# C-axis product of resistivity and mean free path and basal-plane Drude plasma energy computed for crystals of space group P6/mmm

Listed below are 13 crystals of space group P6/mmm with their c-axis product of resistivity and mean free path and basal-plane Drude plasma energy, as calculated with r2SCAN in VASP.

```
crystal,c-axis product of resistivity and mean free path (×10⁻¹⁶ Ω m²),basal-plane Drude plasma energy (eV)
ZrB2,24.03,4.6
NbB2,5.86,8.5
LaCu2,15.64,5.6
ZrC2,9.75,8.8
LaPd2,29.17,4.3
TaC2,4.44,10.1
SrSi2,30.79,6.9
TaB2,5.57,9.2
NbP2,5.04,8.6
MoB2,4.61,8.0
LaRu2,25.41,4.8
Al2Mo,9.97,5.0
TaP2,4.56,9.1
```

The c-axis product of resistivity and mean free path ranged from 4.44 ×10⁻¹⁶ Ω m² for TaC2 to 30.79 ×10⁻¹⁶ Ω m² for SrSi2. Crystals with a higher basal-plane Drude plasma energy tended to have a smaller c-axis product of resistivity and mean free path. Not every crystal followed this tendency. ZrC2, with a basal-plane Drude plasma energy of 8.8 eV, had a higher basal-plane Drude plasma energy than MoB2 (8.0 eV), yet its c-axis product of resistivity and mean free path of 9.75 ×10⁻¹⁶ Ω m² was larger than the 4.61 ×10⁻¹⁶ Ω m² of MoB2. For the 3 crystals that contain lanthanum, the mean c-axis product of resistivity and mean free path came to 23.41 ×10⁻¹⁶ Ω m². The remaining crystals averaged 10.46 ×10⁻¹⁶ Ω m².